This table lists the Debye temperature, lattice parameter c and band gap of 6 crystals of space group Cm. We calculate all values with r2SCAN in the unnamed plane-wave code.

```
crystal     elastic Debye temperature (K)   c (Å)  band gap (eV)
SiGe2Sn3N8                         648.02  6.0399            1.1
Si2GeSn3N8                         645.32  5.9906            1.6
In2BAsP2                           359.96  5.6634            0.3
AlIn2AsP2                          331.23  5.8265            1.4
GaIn2AsP2                          316.77  5.8371            0.8
ZnCdO2                             288.67  5.4255            0.5
```

A higher Debye temperature generally goes with a larger lattice parameter c in this table. Compare In2BAsP2 with GaIn2AsP2: In2BAsP2 has a higher Debye temperature (359.96 K against 316.77 K), and still its lattice parameter c is smaller (5.6634 Å against 5.8371 Å).

The Debye temperature ranges from 288.67 K for ZnCdO2 to 648.02 K for SiGe2Sn3N8. For the 3 crystals that contain indium, the Debye temperature averages 335.99 K, compared with 527.34 K for the rest.